# Computed minimum direct gaps of crystals that contain magnesium

For 6 crystals that contain magnesium we computed the minimum direct gaps at the PW91 level in ABINIT. The results are given in the following table. All calculations start from structures relaxed with PBEsol. The mean atomic mass is not a calculated result. It follows directly from the formula.

| crystal | mean atomic mass (u) | minimum direct gap (eV) |
|---|---|---|
| CaMgC2O6 (R-3) | 18.4 | 5.5 |
| Mg2ZnCdS4 (P3m1) | 44.3 | 2.0 |
| KMgHBr2 (Pmmm) | 44.8 | 4.5 |
| RbMgHBr2 (Pmmm) | 54.1 | 4.2 |
| MgAgHBr2 (Pmmm) | 58.6 | 2.4 |
| MgZn2CdSe4 (Cm) | 72.9 | 1.3 |

Broadly speaking, the crystals whose mean atomic mass is higher are the ones whose minimum direct gap is smaller. The trend does not hold for RbMgHBr2 and Mg2ZnCdS4. The mean atomic mass is 54.1 u for RbMgHBr2 and 44.3 u for Mg2ZnCdS4, while the minimum direct gap is 4.2 eV for RbMgHBr2, which is larger than the 2.0 eV of Mg2ZnCdS4.